Each row of the table is one of 17 point defects in crystals that contain germanium. The change in volume per atom, distance to the site's neighbours and substitution energy are given for each. The calculations used SevenNet-l3i5 and were run in SevenNet.

```
crystal     crystal structure                                                                defect  change in volume (%)  mean distance to neighbours (Å)  substitution energy (eV)
Si4GeSnC4                  Cm                                            In-doped, cell of 30 atoms                  2.58                             2.22                     1.462
Si11Ge5                    Pm                                            Sb-doped, cell of 32 atoms                  1.16                             2.61                     0.813
ScAgGe                  P-62m                                            Ga-doped, cell of 54 atoms                 -0.09                             2.76                     0.074
HfGeO4                 I4_1/a                                            Sb-doped, cell of 24 atoms                  3.59                             1.99                     2.089
SiGe2                    P3m1  Ga-doped, +4.5% biaxial strain in the (0001) plane, cell of 24 atoms                  0.30                             2.52                    -0.059
GeC                       R3m                                            Sb-doped, cell of 30 atoms                  2.23                             2.12                     1.388
MgZnGe2O6                  R3                                            Cd-doped, cell of 40 atoms                  2.42                             2.28                     3.904
ZnGeO3                   Pnma                                             S-doped, cell of 40 atoms                  3.05                             2.25                     3.065
SiGe2Sn                 I-42d                                            Sb-doped, cell of 32 atoms                  1.52                             2.72                     0.418
Hf4Co7Ge6               Im-3m                                            Ni-doped, cell of 34 atoms                 -0.02                             2.52                    -0.170
Ge5SnN8                  R-3m                                             O-doped, cell of 28 atoms                  2.26                             2.13                    -1.893
Co3IrSi3Ge                 R3                                            Au-doped, cell of 32 atoms                  2.23                             2.72                     2.619
MgGeN2                   R-3m                                             O-doped, cell of 28 atoms                  1.61                             2.21                    -2.455
Si4GeSn3                   Cm                                            Bi-doped, cell of 32 atoms                  2.56                             2.77                     0.931
GeSn              zinc blende                                            Al-doped, cell of 32 atoms                 -1.24                             2.50                    -0.270
SiGe2Sn3N8               Imm2                                            Al-doped, cell of 28 atoms                 -1.05                             2.08                    -2.539
SiGe2Pb                 P-4m2                                            Sb-doped, cell of 32 atoms                  2.22                             2.68                     0.270
```

Now compare change in volume per atom and distance to the site's neighbours. In this table there is no clear relation between them. We treat neutral defects only. Their energies assume the atoms come from, or go to, the pure elements.